Computed shear modulus, elastic constant C13, elastic constant C33 and lattice parameter a across crystals of space group P6_222 that contain silicon

Calculations with UPET at the PET-OMAD-S level have now been completed for 6 crystals of space group P6_222 that contain silicon, and the table gives their shear modulus, elastic constant C13, elastic constant C33 and lattice parameter a.

| crystal | shear modulus (GPa) | C13 (GPa) | C33 (GPa) | a (Å) |
|---|---|---|---|---|
| SrPt2Si | 43.88 | 102.03 | 178 | 6.1706 |
| WSi2 | 135.96 | 142.08 | 372 | 4.5777 |
| VSi2 | 137.83 | 90.49 | 396 | 4.5241 |
| TaSi2 | 127.19 | 102.71 | 391 | 4.7645 |
| CrSi2 | 142.19 | 121.52 | 384 | 4.3678 |
| MoSi2 | 133.28 | 129.34 | 364 | 4.5736 |

Where the lattice parameter a is larger, the shear modulus is usually lower. Against this trend, WSi2 has a larger lattice parameter a than MoSi2 (4.5777 Å and 4.5736 Å), but its shear modulus of 135.96 GPa is higher than the 133.28 GPa of MoSi2. Going down the group in CrSi2 4.3678 Å, MoSi2 4.5736 Å, WSi2 4.5777 Å, the lattice parameter a increases every time. The largest lattice parameter a in the table belongs to SrPt2Si, at 6.1706 Å, and the smallest to CrSi2, at 4.3678 Å.